For 17 crystals of space group Amm2, the Debye temperature and volume per atom given here were obtained from PET-OMat-S calculations carried out with UPET 0.3.1.

```
crystal        elastic Debye temperature (K)  volume per atom (Å³)
TaNb5C6                                  468                 11.73
Co4Ru2WMo                                475                 12.45
TaCo4Ir2W                                426                 12.99
MnWSi2                                   403                 13.11
TiAl2CoCu2                               332                 13.22
Co2Ni2Pd3Pt                              367                 13.25
Fe2CoPd3                                 302                 13.72
CoPd3Ge2                                 265                 15.15
Ta6ZnBeGa2                               344                 16.14
CuAuPd4Sn2                               186                 16.61
Mg6AuSb                                  220                 22.15
Mg6AgSb                                  203                 22.26
ZnCdCu4Ge2Se8                            248                 23.22
Cd3NiS4                                  220                 23.55
Cd3CoSe2S2                               213                 25.75
Hg4TeSeS2                                145                 30.35
In4SbAs3                                 215                 31.37
```

There is a general tendency for the Debye temperature to be lower in crystals whose volume per atom is larger. The tendency does not hold for every pair. Cd3NiS4 has the larger volume per atom (23.55 Å³ against 16.61 Å³ for CuAuPd4Sn2), yet its Debye temperature of 220 K is higher than that of CuAuPd4Sn2, at 186 K. Averaged over the 3 entries that contain sulfur, the volume per atom is 26.55 Å³, compared with 16.95 Å³ for the rest.